The Debye temperature and shear modulus of crystals that contain sodium

The table covers 10 crystals that contain sodium. Its columns give the Debye temperature and shear modulus, as calculated with PBEsol in the unnamed code.

```
crystal	structure	elastic Debye temperature (K)	shear modulus (GPa)
KNaMnCl6	P312	158.7	4.52
BaNa4SrCd2Sb4	Pm	187.5	14.65
NaAgCl2	Pmmn	205.2	11.38
Na2PbO2	P2_12_12_1	246.5	20.81
ThNa2F6	P-62m	287.0	22.75
Na4CuPdF8	P-1	292.8	16.17
NaLiAl2S4	C222_1	295.0	12.28
Na4SeSO8	F222	374.6	21.09
NaTaO3	R3c	450.9	67.68
NaLiAl2O4	C222_1	590.4	42.95
```

The shear modulus and the Debye temperature tend to rise together. A higher shear modulus usually goes with a higher Debye temperature. Compare Na2PbO2 and NaLiAl2S4. The shear modulus is 20.81 GPa for Na2PbO2 and 12.28 GPa for NaLiAl2S4. The Debye temperature is 246.5 K for Na2PbO2 and 295.0 K for NaLiAl2S4. So Na2PbO2 has the higher shear modulus but the lower Debye temperature. The shear modulus of NaTaO3 is 67.68 GPa. This is the highest value in the table. The shear modulus of KNaMnCl6 is the lowest, at 4.52 GPa.